The defect formation energy and gap between filled and empty levels of 10 point defects in crystals that contain nitrogen were obtained from r2SCAN calculations performed with GPAW and are collected in the table.

| crystal | crystal structure | defect | defect formation energy (eV) | gap between filled and empty levels (eV) |
|---|---|---|---|---|
| Si3Ge3N8 | P3 | Ge vacancy (site 1 of 2), cell of 27 atoms | 9.41 | 0.196 |
| Si5Ge7N16 | P1 | Ge vacancy (site 6 of 7), cell of 27 atoms | 9.09 | 0.000 |
| B6PN5 | R3 | P-on-B antisite (site 1 of 4), cell of 48 atoms | 7.14 | 1.613 |
| AlIn2N3 | P3m1 | In vacancy (site 2 of 4), cell of 35 atoms | 6.39 | 0.211 |
| MgGeN2 | R3m | N vacancy (next to 3 Ge and 1 Mg), cell of 27 atoms | 2.96 | 0.000 |
| AlIn3N4 | Pm | In-on-Al antisite, cell of 32 atoms | 2.61 | 0.644 |
| Ge5SnN8 | Pm | Cu interstitial, cell of 29 atoms | 2.54 | 0.000 |
| Cu3N | ReO3 type | N vacancy, cell of 31 atoms | 2.35 | 0.000 |
| B3P2N | Imm2 | P-on-B antisite (next to 2 N), cell of 30 atoms | 2.07 | 1.218 |
| Al2InN3 | P3m1 | N vacancy (site 3 of 6), cell of 47 atoms | 1.73 | 0.000 |

For the crystals listed, the gap between filled and empty levels does not follow the defect formation energy in any evident way. All defects are neutral. Their energies are given for atoms exchanged with the pure elements.